# Calculated maximum atomic spin moments of crystals of two elements

Below are the maximum atomic spin moments of 11 crystals of two elements. These were computed, not measured. We used PBEsol as run in GPAW 26.7.0. A prior relaxation with PBE supplied the crystal structures. Unlike the other columns, the mean atomic mass was not computed. It was derived from the formula.

```
crystal    structure  mean atomic mass (u)  max. spin moment of an atom (μB)
FePt          P4/mmm                125.46                             2.946
LaCo5         P6/mmm                 72.26                             1.524
NbFe2       P6_3/mmc                 68.20                             1.319
ZrMn2    cubic Laves                 67.03                             0.829
FeNi            R-3m                 57.27                             2.488
Fe5Ni          P-6m2                 56.32                             1.297
TiCu          P4/mmm                 55.71                             0.495
NiO             R-3m                 37.35                             1.346
NiF2          rutile                 32.23                             1.720
CrO2          P4_2nm                 28.00                             1.755
Mg7Ti          Fm-3m                 27.25                             0.909
```

Maximum atomic spin moment and mean atomic mass showed no clear relation in this table. The maximum atomic spin moment was largest for FePt (2.946 μB) and smallest for TiCu (0.495 μB).